Results for nitrogen-doped crystals that contain oxygen: change in volume per atom and substitution energy

The 8 nitrogen-doped crystals that contain oxygen in the following table were each treated with LDA in Quantum ESPRESSO 7.5, and the table shows the calculated change in volume per atom and substitution energy.

| crystal | crystal structure | defect | change in volume (%) | substitution energy (eV) |
|---|---|---|---|---|
| Cu2O | Pn-3m | N-doped, cell of 24 atoms | -0.4 | 2.39 |
| NbAlO4 | Cmmm | N-doped, cell of 24 atoms | 0.6 | 5.01 |
| HfSn3O8 | C2/m | N-doped, cell of 24 atoms | 1.0 | 4.79 |
| SrNbO3 | P4/mbm | N-doped, cell of 30 atoms | 0.1 | 2.51 |
| ZrTiPb2S2O4 | I4mm | N-doped, cell of 30 atoms | -5.5 | 2.49 |
| Zr3HfO8 | Pmm2 | N-doped, cell of 24 atoms | 0.6 | 5.78 |
| VO2 | P4_2/mnm | N-doped, cell of 24 atoms | 0.4 | 3.15 |
| SrO | rock salt | N-doped, cell of 32 atoms | 0.6 | 5.74 |

Crystals with a larger change in volume per atom tend to have a higher substitution energy as well, although the trend is not perfect. The trend does not hold everywhere. Compare N-doped HfSn3O8 and N-doped Zr3HfO8, with a change in volume per atom of 1.0 % and 0.6 % respectively. Although N-doped HfSn3O8 has the larger change in volume per atom, its substitution energy of 4.79 eV is lower than the 5.78 eV found for N-doped Zr3HfO8. The substitution energy ranges from 2.39 eV for N-doped Cu2O to 5.78 eV for N-doped Zr3HfO8. Only neutral defects are included, and the energies assume that atoms are exchanged with the pure elements.